GPAW 26.7.0 calculations at the r2SCAN level provide the defect formation energy and maximum gap near the Fermi level listed here for 11 point defects in crystals that contain sulfur.

| crystal | crystal structure | defect | defect formation energy (eV) | max. gap near the Fermi level (eV) |
|---|---|---|---|---|
| Li2In2SeS3 | C2 | Se vacancy, cell of 47 atoms | 2.30 | 2.515 |
| Zn3SeS2 | C222_1 | Se-on-S antisite (site 2 of 2), cell of 24 atoms | 0.33 | 2.365 |
| Zn2SeS | R3m | S-on-Se antisite, cell of 28 atoms | -0.32 | 2.103 |
| MgCdS2 | R-3m | Mg-on-Cd antisite, cell of 28 atoms | -1.92 | 2.072 |
| AlInS3 | R3c | Al vacancy, cell of 29 atoms | 6.40 | 2.003 |
| GeS | – | S-on-Ge antisite, sheet, cell of 32 atoms | 1.19 | 1.710 |
| Zn4TeSeS2 | P3m1 | Te vacancy (site 1 of 2), cell of 47 atoms | 2.34 | 0.990 |
| TiSn3S8 | R-3m | Ti interstitial, cell of 25 atoms | -2.23 | 0.725 |
| Cd2HgS3 | P3m1 | Hg-on-Cd antisite (site 2 of 2), cell of 24 atoms | 1.13 | 0.691 |
| Zn2Hg2SeS3 | P3m1 | Zn-on-Hg antisite (next to 1 S and 3 Se), cell of 32 atoms | -1.48 | 0.379 |
| SnS2 | Fd-3m | Sn-on-S antisite, cell of 24 atoms | 1.28 | 0.345 |

Defect formation energy shows no clear dependence on maximum gap near the Fermi level here. Of all entries, the Se vacancy in Li2In2SeS3 has the largest maximum gap near the Fermi level, at 2.515 eV, and the Sn-on-S antisite in SnS2 the smallest, at 0.345 eV.

Here the defects carry no charge, and atoms are exchanged with the pure elements in computing their energies.